# Computed lattice parameter a and density for a set of crystals of space group Pmmm that contain sulfur

This table contains 13 crystals of space group Pmmm that contain sulfur. Their lattice parameter a and density were not taken from experiment but calculated with SevenNet-0 in SevenNet.

| crystal | a (Å) | density (g/cm³) |
|---|---|---|
| Ti2NbVS8 | 3.40 | 3.5 |
| HfTi2VS8 | 3.50 | 4.0 |
| CaCuSO | 3.61 | 3.9 |
| Ge4TeSeS2 | 4.02 | 5.1 |
| Cd4TeSeS2 | 4.04 | 6.3 |
| CdPb3S4 | 4.12 | 7.0 |
| Sn4TeSeS2 | 4.27 | 5.6 |
| Sn4TeSe2S | 4.27 | 5.8 |
| Pb4SeS3 | 4.28 | 7.5 |
| Pb4TeSeS2 | 4.38 | 7.6 |
| Cd3Pb3Te5S | 4.43 | 7.3 |
| Pb4Te2SeS | 4.50 | 7.7 |
| Sn3Pb3Te5S | 4.53 | 6.9 |

The lattice parameter a ranges from 3.40 Å for Ti2NbVS8 to 4.53 Å for Sn3Pb3Te5S. A tendency is seen for the density to be higher where the lattice parameter a is larger.

Against this tendency, the density of Sn3Pb3Te5S (6.9 g/cm³) is lower than that of Pb4SeS3 (7.5 g/cm³), even though the lattice parameter a of Sn3Pb3Te5S (4.53 Å) is larger than that of Pb4SeS3 (4.28 Å). An additional exception is observed when Sn4TeSeS2 is compared with Cd4TeSeS2. The lattice parameter a of Sn4TeSeS2 is larger (4.27 Å against 4.04 Å), whereas its density (5.6 g/cm³) is lower than that of Cd4TeSeS2 (6.3 g/cm³). A mean lattice parameter a of 4.30 Å is obtained for the 8 crystals that contain tellurium, compared with 3.78 Å for the others. Calculations like these leave open whether all of the crystals can be made, and some of them exist only on paper.